# A comparison of Young's modulus, transverse speed of sound and elastic constant C12 among crystals of four elements

The table below lists the Young's modulus, transverse speed of sound and elastic constant C12 of 21 crystals of four elements, calculated with PET-OMat-S in UPET 0.3.1.

| crystal | Young's modulus (GPa) | transverse speed of sound (km/s) | C12 (GPa) |
|---|---|---|---|
| ZrTi2VN4 (P4/mmm) | 352.6 | 4.83 | 209 |
| TiNbMoC2 (R3m) | 292.1 | 4.02 | 113 |
| K2ZrMoO6 (P4/mmm) | 227.1 | 4.58 | 58 |
| TiAl2Co4W (P4/mmm) | 224.5 | 3.18 | 116 |
| BaHfAl2O6 (R3) | 210.7 | 3.54 | 102 |
| Mn3Co3AsP2 (P-6) | 208.5 | 3.30 | 108 |
| Li2NbBiO6 (R-3) | 175.6 | 3.46 | 55 |
| Al2Ni2PtRu (P4mm) | 174.8 | 2.55 | 138 |
| CoNi2RuSi8 (P4mm) | 123.7 | 2.97 | 106 |
| SrTiNi2P2 (R3m) | 111.3 | 2.92 | 55 |
| Al2CuAsS2 (I-4m2) | 93.1 | 3.20 | 32 |
| Zn3Cd2CuO6 (P3m1) | 76.7 | 2.18 | 88 |
| Li2TiCoAs2 (P-4m2) | 73.9 | 2.48 | 50 |
| AlTlAsP (P3m1) | 70.1 | 2.24 | 41 |
| CdCoC2S6 (R-3) | 60.5 | 2.48 | 41 |
| MgZrTlAg (F-43m) | 56.5 | 1.57 | 68 |
| NiPdTeSe (P3m1) | 46.3 | 1.40 | 89 |
| Zn5Cd2Te6S (R3m) | 45.7 | 1.81 | 28 |
| Hg6TeSeS4 (P3m1) | 38.8 | 1.40 | 36 |
| Mg2Hg2TeSe3 (R3m) | 36.1 | 1.55 | 31 |
| Li2FeP2Te6 (P312) | 31.7 | 1.57 | 20 |

Where the Young's modulus is higher, the elastic constant C12 is usually higher too. The trend has exceptions. Al2CuAsS2 has a higher Young's modulus than NiPdTeSe (93.1 GPa against 46.3 GPa), yet its elastic constant C12, 32 GPa, is lower than that of NiPdTeSe, 89 GPa.

The tendency fails for K2ZrMoO6 and Al2Ni2PtRu as well. Although K2ZrMoO6 is the one with the higher Young's modulus, at 227.1 GPa versus 174.8 GPa, its elastic constant C12 of 58 GPa is lower than the 138 GPa of Al2Ni2PtRu. Compare Li2NbBiO6 (Young's modulus 175.6 GPa, elastic constant C12 55 GPa) with Al2Ni2PtRu (Young's modulus 174.8 GPa, elastic constant C12 138 GPa). The Young's modulus nearly agrees, while the elastic constant C12 does not. Of all the crystals in the table, ZrTi2VN4 has the highest elastic constant C12 (209 GPa) and Li2FeP2Te6 has the lowest elastic constant C12 (20 GPa).